### Effective hole mass, ionisation energy and mean nearest-neighbour distance of sheets that contain tin

This table covers 14 sheets that contain tin. It shows effective hole mass, ionisation energy and mean nearest-neighbour distance. Each value is an r2SCAN+rVV10 result from VASP 6.6.1.

| crystal | form | hole mass (mₑ) | ionisation energy (eV) | mean nearest-neighbour distance (Å) |
|---|---|---|---|---|
| SnSe | single layer | 0.190 | 4.62 | 2.6956 |
| PtSnSe2S2 | single layer | 0.513 | 6.27 | 2.4716 |
| PtSnSe4 | 3 layers | 0.366 | 5.68 | 2.5531 |
| GeSnSb4Te8 | single layer | 0.377 | 4.80 | 3.0011 |
| SnSe2 | single layer | 0.362 | 6.34 | 2.7087 |
| SnPS3 | 2 layers | 0.518 | 5.89 | 2.2012 |
| Sn2SeS | single layer | 0.151 | 4.77 | 2.6115 |
| SnBiSbTe4 | 2 layers | 0.295 | 4.92 | 3.0550 |
| HfSnO3 | 2 layers | 0.745 | 5.24 | 2.0871 |
| MgSnP2S6 | single layer | 0.829 | 5.84 | 2.1785 |
| GeSnS3 | single layer | 1.802 | 5.86 | 2.2891 |
| SnS2 | 2 layers | 0.439 | 7.08 | 2.5689 |
| SnSb2Te4 | single layer | 0.162 | 4.95 | 3.0558 |
| NbSn2BiO6 | single layer | 2.397 | 5.84 | 2.0650 |

- Look at effective hole mass and mean nearest-neighbour distance side by side. A larger effective hole mass usually comes with a smaller mean nearest-neighbour distance.
- Take GeSnSb4Te8 and Sn2SeS. GeSnSb4Te8 has the larger effective hole mass, 0.377 mₑ against 0.151 mₑ. But its mean nearest-neighbour distance is larger, 3.0011 Å against 2.6115 Å.
- Another case goes against the trend. Compare GeSnS3 with HfSnO3. For effective hole mass, GeSnS3 leads with 1.802 mₑ, while HfSnO3 has 0.745 mₑ. For mean nearest-neighbour distance, the order does not follow: GeSnS3 has 2.2891 Å, HfSnO3 has 2.0871 Å, so the value for GeSnS3 is larger.
- Effective hole mass spans from 0.151 mₑ for Sn2SeS to 2.397 mₑ for NbSn2BiO6. So NbSn2BiO6 has the largest effective hole mass and Sn2SeS the smallest effective hole mass.